# Volume per atom, effective hole mass and effective electron mass, crystals of 5 elements

The table below holds volume per atom, effective hole mass and effective electron mass for 9 crystals of 5 elements. All values were calculated with PBE using CP2K 2026.2.

| crystal | volume per atom (Å³) | hole mass (mₑ) | electron mass (mₑ) |
|---|---|---|---|
| Zn2Cd2Te2SeS (Pmm2) | 28.92 | 0.14 | 0.066 |
| MgZnCd2TeS3 (Pm) | 26.21 | 0.32 | 0.150 |
| Cs2LaYZn2Te6 (C2/m) | 39.30 | 0.40 | 0.345 |
| ZrHfSn2Pb4O12 (Amm2) | 14.58 | 0.69 | 0.438 |
| BaSrHfTiO6 (Pmmm) | 13.50 | 1.20 | 0.674 |
| ScAlGaBiO6 (R3) | 11.36 | 1.77 | 0.749 |
| LaYTaNbO8 (P2) | 13.28 | 1.87 | 2.434 |
| ZrTiSi2N4O2 (P1) | 14.72 | 1.87 | 2.560 |
| ZrHfGeSnO8 (I-4) | 11.29 | 3.00 | 0.499 |

ZrTiSi2N4O2 has the largest effective electron mass in the table, 2.560 mₑ. Zn2Cd2Te2SeS has the smallest, 0.066 mₑ. Crystals with a larger effective hole mass mostly have a larger effective electron mass as well. Exception: ZrHfGeSnO8 has the larger effective hole mass (3.00 mₑ vs 1.77 mₑ for ScAlGaBiO6), but its effective electron mass is smaller (0.499 mₑ vs 0.749 mₑ). The 3 crystals that contain tellurium average 0.187 mₑ in effective electron mass. The others average 1.226 mₑ.

With PBE, volumes usually come out a little large and densities a little low compared with measurement.